Using PBEsol+D3 in SIESTA 5.4.2, we calculated the ionisation energy, band gap and electron affinity of 16 films that contain oxygen, and the results are collected in the table below. Before any of these values were calculated, the structures were relaxed using PBEsol.

| crystal | crystal structure | film | ionisation energy (eV) | band gap (eV) | electron affinity (eV) |
|---|---|---|---|---|---|
| ZnGeO3(11-20) | R3c | 7.5 Å | 6.86 | 1.198 | 5.658 |
| GaInO3(100) | C2/m | 12.7 Å | 6.69 | 1.727 | 4.962 |
| SiO2(0001) | P3_221 | 7.3 Å | 8.56 | 3.696 | 4.866 |
| AlInO3(11-20) | R3c | 7.7 Å | 6.62 | 1.792 | 4.826 |
| SiGeO4(001) | P2_1/c | 9.4 Å | 7.07 | 2.470 | 4.599 |
| MgZn5O6(10-10) | P31m | 14.6 Å | 6.02 | 1.530 | 4.493 |
| Al2O3(11-20) | R-3c | 7.2 Å | 7.00 | 3.161 | 3.844 |
| Na2ZnSnO4(010) | C2/m | 6.3 Å | 4.85 | 1.319 | 3.527 |
| LaGaO3(11-20) | R-3c | 8.3 Å | 6.19 | 2.725 | 3.468 |
| K2SeBr2O5(11-20) | – | 12 Å, Se at the surface | 5.67 | 2.307 | 3.367 |
| CdSe2O5(001) | C2/c | 5.2 Å | 6.54 | 3.194 | 3.345 |
| K2SBr2O5(11-20) | – | 12 Å, S at the surface | 6.17 | 3.045 | 3.122 |
| MgZnO2(10-10) | R-3m | 4.3 Å | 3.86 | 1.080 | 2.779 |
| GaBiO3(11-20) | R3c | 5.5 Å | 5.06 | 2.444 | 2.617 |
| LiAlO2(001) | P4_12_12 | 7.8 Å | 6.38 | 3.776 | 2.601 |
| La2SO2(11-20) | P-3m1 | 6.0 Å | 3.79 | 2.334 | 1.457 |

Of all the crystals here, ZnGeO3(11-20) has the largest electron affinity, at 5.658 eV, and La2SO2(11-20) the smallest electron affinity, at 1.457 eV. The electron affinity and the ionisation energy move together for most of these crystals, a larger electron affinity generally coming with a higher ionisation energy.

The trend is not without exceptions. The electron affinity of Na2ZnSnO4(010) is larger than that of LiAlO2(001), 3.527 eV compared with 2.601 eV, but the ionisation energy of Na2ZnSnO4(010) is lower: 4.85 eV against 6.38 eV. The electron affinity of SiO2(0001) (4.866 eV) is close to that of AlInO3(11-20) (4.826 eV), but the ionisation energy is not: 8.56 eV for SiO2(0001), 6.62 eV for AlInO3(11-20).